## Elemental crystals: volume per atom and density

The table below lists the volume per atom and density of 8 elemental crystals, all calculated with BLYP+D4 in the unnamed code.

```
crystal,structure,volume per atom (Å³),density (g/cm³)
Sn,diamond,36.3,5.43
Gd,hcp,32.3,8.08
Sb,R-3m,31.1,6.51
Sn,I4_1/amd,28.4,6.94
Nb,fcc,18.8,8.21
Zn,bcc,15.4,7.04
Cu,fcc,11.4,9.23
Ni,fcc,10.7,9.11
```

If you sort the crystals by density, the volume per atom generally falls as you go, if not at every single step. Not every crystal fits, though. Gd has a higher density than Sn (I4_1/amd) (8.08 g/cm³ against 6.94 g/cm³), yet a larger volume per atom (32.3 Å³ against 28.4 Å³). Gd is denser than Sn (I4_1/amd) even though its volume per atom is larger. The reason is that its atoms are heavier on average, 157.25 u against 118.71 u. Since density is the mean atomic mass divided by the volume per atom, the heavier atoms more than make up for the extra room. Of all the crystals in the table, Sn (diamond) has the largest volume per atom at 36.3 Å³, while Ni has the smallest volume per atom at 10.7 Å³.